**Density, volume per atom and band gap of crystals that contain yttrium**

Table 1 gives calculated values of density, volume per atom and band gap for 8 crystals that contain yttrium. The calculations used HSEsol and were run in the unnamed plane-wave code. Mean atomic masses are fixed by the composition. They do not depend on the calculations.

| crystal | structure | density (g/cm³) | volume per atom (Å³) | band gap (eV) | mean atomic mass (u) |
|---|---|---|---|---|---|
| Y2O3 | R-3c | 5.3 | 14.15 | 6.00 | 45 |
| Y3InO6 | R3 | 5.8 | 13.70 | 5.30 | 48 |
| YInO3 | R3c | 6.3 | 13.21 | 4.33 | 50 |
| YIn3O6 | R3 | 6.9 | 12.82 | 3.63 | 53 |
| Y3MgN | Pm-3m | 4.5 | 22.69 | 0.00 | 61 |
| Y3CuN | Pm-3m | 5.5 | 20.82 | 0.00 | 69 |
| Y3ZnN | Pm-3m | 5.4 | 21.18 | 0.00 | 69 |
| Y3CdN | Pm-3m | 6.0 | 21.87 | 0.00 | 79 |

Where the band gap is larger, the mean atomic mass is usually lower. Crystals that contain oxygen number 4 in this table. Their mean band gap is 4.81 eV, compared with 0.00 eV for the others.